# Computed bulk modulus, mean nearest-neighbour distance and shear modulus for crystals that contain selenium

This table lists the bulk modulus, mean nearest-neighbour distance and shear modulus of 11 crystals that contain selenium, calculated with PET-OMat-S in UPET. The mean atomic mass isn't a calculated result. It follows directly from the formula.

```json
[
  {"crystal": "Hg8Te3SeS4", "structure": "P3m1", "mean atomic mass (u)": 137.2, "bulk modulus (GPa)": 40, "mean nearest-neighbour distance (Å)": 2.65, "shear modulus (GPa)": 13},
  {"crystal": "CsRbLu2Se4", "structure": "C2/m", "mean atomic mass (u)": 110.5, "bulk modulus (GPa)": 36, "mean nearest-neighbour distance (Å)": 3.01, "shear modulus (GPa)": 22},
  {"crystal": "CdHgSeS", "structure": "I-4m2", "mean atomic mass (u)": 106.0, "bulk modulus (GPa)": 47, "mean nearest-neighbour distance (Å)": 2.62, "shear modulus (GPa)": 16},
  {"crystal": "ZnCdHgSe3", "structure": "C222", "mean atomic mass (u)": 102.5, "bulk modulus (GPa)": 47, "mean nearest-neighbour distance (Å)": 2.60, "shear modulus (GPa)": 18},
  {"crystal": "Cd3HgTeSeS2", "structure": "Amm2", "mean atomic mass (u)": 101.1, "bulk modulus (GPa)": 44, "mean nearest-neighbour distance (Å)": 2.64, "shear modulus (GPa)": 14},
  {"crystal": "Sn3Se2S", "structure": "Immm", "mean atomic mass (u)": 91.0, "bulk modulus (GPa)": 50, "mean nearest-neighbour distance (Å)": 2.97, "shear modulus (GPa)": 23},
  {"crystal": "Zn3Hg3SeS5", "structure": "P3m1", "mean atomic mass (u)": 86.4, "bulk modulus (GPa)": 55, "mean nearest-neighbour distance (Å)": 2.43, "shear modulus (GPa)": 22},
  {"crystal": "Mg3PbSe4", "structure": "Pm-3m", "mean atomic mass (u)": 74.5, "bulk modulus (GPa)": 57, "mean nearest-neighbour distance (Å)": 2.87, "shear modulus (GPa)": 34},
  {"crystal": "ZnCu3Se3S", "structure": "Pm", "mean atomic mass (u)": 65.6, "bulk modulus (GPa)": 67, "mean nearest-neighbour distance (Å)": 2.33, "shear modulus (GPa)": 14},
  {"crystal": "Be6Te5Se", "structure": "Cm", "mean atomic mass (u)": 64.3, "bulk modulus (GPa)": 58, "mean nearest-neighbour distance (Å)": 2.37, "shear modulus (GPa)": 41},
  {"crystal": "FeCo8Se4S4", "structure": "I4/mmm", "mean atomic mass (u)": 57.1, "bulk modulus (GPa)": 121, "mean nearest-neighbour distance (Å)": 2.23, "shear modulus (GPa)": 47}
]
```

On the whole, a higher shear modulus goes along with a lower mean atomic mass in this table. CsRbLu2Se4 and ZnCu3Se3S go against the trend. With 22 GPa against 14 GPa, CsRbLu2Se4 has the higher shear modulus, yet its mean atomic mass of 110.5 u is higher than the 65.6 u of ZnCu3Se3S. The highest shear modulus in the table belongs to FeCo8Se4S4, at 47 GPa, and the lowest shear modulus belongs to Hg8Te3SeS4, at 13 GPa. For the 5 crystals that contain mercury, the mean shear modulus comes to 17 GPa. The remaining crystals average 30 GPa.